**Calculated distance to the site's neighbours, change in volume per atom and maximum gap near the Fermi level for point defects in crystals that contain silicon**

Below are distance to the site's neighbours, change in volume per atom and maximum gap near the Fermi level of 16 point defects in crystals that contain silicon. All values were calculated with PBEsol using the unnamed plane-wave code.

```
crystal    crystal structure                                                                defect  mean distance to neighbours (Å)  change in volume (%)  max. gap near the Fermi level (eV)
SiSnSe2S2                 C2                                                                25% Cl                           2.6017                   3.7                                0.78
Si                      Cmcm                                            Sb-doped, cell of 36 atoms                           2.5742                   1.4                                0.27
Cu2SiS3               Cmc2_1                                            Ag-doped, cell of 36 atoms                           2.4511                   1.6                                1.22
Mg2SiGeN4               P2_1                                            Bi-doped, cell of 32 atoms                           2.4441                   4.0                                1.32
Si2Ge                     Cm                                                              6.25% Ga                           2.3871                   0.0                                0.38
Si7Ge                   Pmm2                                             P-doped, cell of 32 atoms                           2.3319                  -1.2                                0.35
TiNi4SiO8              F-43m                                            Sb-doped, cell of 28 atoms                           2.2390                   5.9                                0.31
Ca2SiO4               I4/mmm                                                              2.78% Se                           2.2042                   4.6                                3.66
SnSiO4                C222_1                                            Bi-doped, cell of 24 atoms                           2.1143                   2.7                                1.82
SiC                   P6_3mc                                                              3.12% Sn                           2.0736                   1.5                                1.54
HfSiC2                P6_3mc  Al-doped, +0.8% biaxial strain in the (0001) plane, cell of 32 atoms                           2.0647                   0.3                                1.07
LiSiBO4                  I-4                                            Sn-doped, cell of 35 atoms                           2.0577                  10.9                                3.12
Hf3SiO8                 Immm                                            Nb-doped, cell of 48 atoms                           2.0275                   2.2                                2.55
MgSiO3                  C2/c                                                              12.5% Sb                           1.9933                   3.8                                2.45
Hf2SiSnO8              I-4m2                                            Sb-doped, cell of 48 atoms                           1.9452                   2.3                                2.34
SiO2                P4_12_12                                            Pt-doped, cell of 24 atoms                           1.9034                   2.1                                2.95
```

Ca2SiO4 with 2.78% Se has the largest maximum gap near the Fermi level in the table, 3.66 eV, and Sb-doped Si the smallest, 0.27 eV. As a rule, the entries with larger maximum gaps near the Fermi level show smaller distances to the site's neighbours.

Counterexample: Ca2SiO4 with 2.78% Se, maximum gap near the Fermi level 3.66 eV, distance to the site's neighbours 2.2042 Å, against Sb-doped Hf2SiSnO8, maximum gap near the Fermi level 2.34 eV, distance to the site's neighbours 1.9452 Å. The maximum gap near the Fermi level is larger for Ca2SiO4 with 2.78% Se, the distance to the site's neighbours larger. Ag-doped Cu2SiS3 and Sb-doped TiNi4SiO8 also go against the tendency. The maximum gap near the Fermi level of Ag-doped Cu2SiS3 is larger, 1.22 eV compared with 0.31 eV, while the distance to the site's neighbours of Ag-doped Cu2SiS3 is larger, 2.4511 Å compared with 2.2390 Å for Sb-doped TiNi4SiO8. The 8 crystals that contain oxygen have a mean maximum gap near the Fermi level of 2.40 eV, the others one of 0.87 eV.